Calculated mean nearest-neighbour distance and surface energy for 14 films with (100) faces. Method: PET-OMAD-S. Code: UPET.

```
crystal          crystal structure    film  mean nearest-neighbour distance (Å)  surface energy (J/m²)
K3AuGe4(100)                  Pmmn  13.1 Å                               2.7980                    0.3
CuAgAs2S2(100)              Pmn2_1   3.9 Å                               2.2458                    0.3
NaZnSb(100)                 P4/nmm   6.7 Å                               2.7982                    0.4
Ga6Sb2AsP3(100)                 C2   6.1 Å                               2.3976                    0.6
TaNbO5(100)                 Pmn2_1   7.7 Å                               1.8663                    0.7
BaPd2As2(100)               I4/mmm   6.7 Å                               2.6530                    0.7
YSc2InN4(100)                I-4m2  11.7 Å                               2.2180                    1.0
ZrTiO4(100)                   C2/m   5.1 Å                               1.9599                    1.2
TiPtSi2(100)                Pmn2_1   4.0 Å                               2.4342                    1.4
Y2AlSi2(100)                  Immm  12.2 Å                               2.6480                    1.4
ZnGeN2(100)                 Pna2_1   8.2 Å                               1.8349                    1.7
CuAgRu(100)                   I4mm   6.6 Å                               2.4853                    1.7
TiTaSi4(100)                  Amm2   5.3 Å                               2.4895                    2.1
WMo(100)                      Cmmm   6.3 Å                               2.5985                    3.9
```

In this table, mean nearest-neighbour distance does not track surface energy in any visible way. The mean nearest-neighbour distance of NaZnSb(100) is the largest here, 2.7982 Å. That of ZnGeN2(100) is the smallest, 1.8349 Å.